Listed in the table are the densities of states near the Fermi level of 14 crystals of two elements, computed with r2SCAN using the unnamed code. The structures themselves come from an earlier relaxation with PBEsol, not from the method used for the properties. Unlike the other columns, the mean atomic mass needs no calculation of this kind, since it is fixed by the formula.

```
crystal	structure	DOS within 0.2 eV of the Fermi level (states/eV per atom)	mean atomic mass (u)
NiRu	P4/mmm	1.17	79.9
TiO	C2/m	0.34	31.9
SnBi	Cmce	0.50	163.8
Au4Pt	Immm	0.32	196.6
LaSe	rock salt	0.56	108.9
TiSe	NiAs type	0.54	63.4
SrAg2	Imma	0.34	101.1
HfSn2	P6_222	0.38	138.6
NiCu5	C2/m	0.42	62.7
LaS2	P4/nmm	0.15	67.7
PdSe	NiAs type	0.44	92.7
Ni3Pd	Cmmm	0.90	70.6
Na2Br3	R-3c	0.79	57.1
Fe3Ge2	P-6m2	0.54	62.6
```

There is no obvious tendency connecting density of states near the Fermi level and mean atomic mass in this table, so one cannot be used to guess the other. NiRu stands out with the highest density of states near the Fermi level in the table (1.17 states/eV per atom), while the lowest density of states near the Fermi level belongs to LaS2 (0.15 states/eV per atom). It helps to split the table in two. Of the crystals, 3 contain nickel, and their mean density of states near the Fermi level is 0.83 states/eV per atom, whereas the other crystals have a mean of 0.45 states/eV per atom.